For 8 crystals that contain oxygen we now have volume per atom and band gap, calculated at the PBEsol level in VASP 6.6.1. They are all in the table.

| crystal | volume per atom (Å³) | band gap (eV) |
|---|---|---|
| CO2 (fluorite) | 7.22 | 0.00 |
| ZnSnO3 (I4/mcm) | 11.78 | 0.48 |
| Sr2Ga2HgO6 (R-3m) | 16.33 | 0.60 |
| Mg2Zn2CdO5 (Cm) | 12.62 | 1.07 |
| Ta2AgBiO7 (P4/mmm) | 14.43 | 1.62 |
| Mg4ZnCdO6 (C2/m) | 10.10 | 2.16 |
| CdTiO3 (R-3) | 11.78 | 3.01 |
| SrCaHf2O6 (I-42m) | 13.06 | 4.19 |

There is no obvious pattern linking band gap to volume per atom among these crystals. Of all crystals in the table, Sr2Ga2HgO6 has the largest volume per atom (16.33 Å³) and CO2 the smallest volume per atom (7.22 Å³). Expect the PBEsol band gaps to be smaller than measured ones, as they usually are.